The table lists minimum direct gaps for 16 crystals that contain tin, calculated with HSEsol in VASP. Lattice parameters and atomic positions come from an earlier relaxation with PBE. The mean atomic mass derives from the composition alone and was not part of the calculations.

| crystal | structure | minimum direct gap (eV) | mean atomic mass (u) |
|---|---|---|---|
| Si2SnO6 | C222 | 4.9 | 30.1 |
| Si2GeSnO8 | Cmm2 | 4.0 | 31.3 |
| Ti3SnO8 | P3m1 | 5.0 | 32.5 |
| TiGe2SnO6 | Amm2 | 2.9 | 40.8 |
| Sr2TiSnO6 | Fm-3m | 4.7 | 43.8 |
| SnO2 | P6_222 | 3.5 | 50.2 |
| BaSr2Sn3O9 | P4/mmm | 3.0 | 54.2 |
| TiSn3S8 | R-3m | 1.3 | 55.0 |
| HfSn3O8 | Pmmm | 2.9 | 55.2 |
| BaTiSnPbO6 | F-43m | 4.3 | 60.7 |
| SnPbO3 | P4mm | 3.3 | 74.8 |
| SnPSe3 | P2_1/c | 2.1 | 77.3 |
| Rb2SnI3Br3 | Fmm2 | 1.2 | 101.1 |
| SnPb2SeS2 | P3m1 | 0.5 | 112.7 |
| SnPbSe2 | R-3m | 0.3 | 121.0 |
| SnTe | rock salt | 0.2 | 123.2 |

A larger minimum direct gap mostly goes with a lower mean atomic mass in this set. An exception is BaTiSnPbO6: its minimum direct gap is larger than that of TiGe2SnO6 (4.3 eV against 2.9 eV), but its mean atomic mass is higher (60.7 u against 40.8 u). The largest minimum direct gap in the table belongs to Ti3SnO8 (5.0 eV), the smallest minimum direct gap to SnTe (0.2 eV).